Calculated densities of states near the Fermi level: crystals that contain rhodium

Below are densities of states near the Fermi level for 10 crystals that contain rhodium. The values were computed with PBE, using FLEUR. The calculations use structures relaxed earlier with r2SCAN. Unlike the other values, the mean atomic mass is not computed. It is derived from the formula.

| crystal | DOS within 0.2 eV of the Fermi level (states/eV per atom) | mean atomic mass (u) |
|---|---|---|
| Al6Cu2Rh (C2/m) | 0.29 | 43.54 |
| LiRh2Si2 (P4/mbm) | 0.23 | 53.79 |
| AlRh (CsCl type) | 0.27 | 64.95 |
| Rh3Ge2Se2 (R-3m) | 0.39 | 87.42 |
| Zr2AlRh4Sb (R-3m) | 0.41 | 92.85 |
| SrRh2 (cubic Laves) | 1.15 | 97.81 |
| NbRh (Pmma) | 1.03 | 97.91 |
| RhRu (C2) | 0.97 | 101.99 |
| HfRhGe (P-62m) | 0.64 | 118.01 |
| HgRhPb4 (I422) | 0.58 | 188.72 |

The density of states near the Fermi level of SrRh2, 1.15 states/eV per atom, is the highest in the table. That of LiRh2Si2, 0.23 states/eV per atom, is the lowest. As a tendency, density of states near the Fermi level is higher in crystals whose mean atomic mass is higher. Compare HgRhPb4 and SrRh2: mean atomic mass 188.72 u against 97.81 u, density of states near the Fermi level 0.58 states/eV per atom against 1.15 states/eV per atom. Here the higher mean atomic mass comes with a density of states near the Fermi level that is lower. Of the crystals listed, 3 contain aluminium. Their mean density of states near the Fermi level is 0.32 states/eV per atom, against 0.71 states/eV per atom for the others.